The table lists band gap and effective hole mass for 8 sheets that contain selenium. All values were calculated with PBE+D3(BJ) in VASP.

| crystal | form | band gap (eV) | hole mass (mₑ) |
|---|---|---|---|
| Hf4Se5S3 | 2 layers | 0.5 | 0.19 |
| Sn3Se5S | 2 layers | 0.8 | 0.37 |
| Sb2Se3 | 3 layers | 0.7 | 0.37 |
| Mo2SeS3 | single layer | 1.7 | 0.61 |
| Mo2Se3S | single layer | 1.6 | 0.65 |
| W4Se7S | 2 layers | 1.3 | 1.14 |
| AlGaIn2Te2Se2 | 2 layers | 0.8 | 1.67 |
| GaIn5Se5S | single layer | 1.7 | 3.33 |

The effective hole mass and the band gap mostly rise together. Where the effective hole mass is larger, the band gap is usually larger too. The tendency does not hold for every pair. For AlGaIn2Te2Se2, the effective hole mass is larger than for Mo2SeS3 (1.67 mₑ and 0.61 mₑ), but the band gap is smaller (0.8 eV and 1.7 eV). The effective hole mass is largest for GaIn5Se5S (3.33 mₑ) and smallest for Hf4Se5S3 (0.19 mₑ).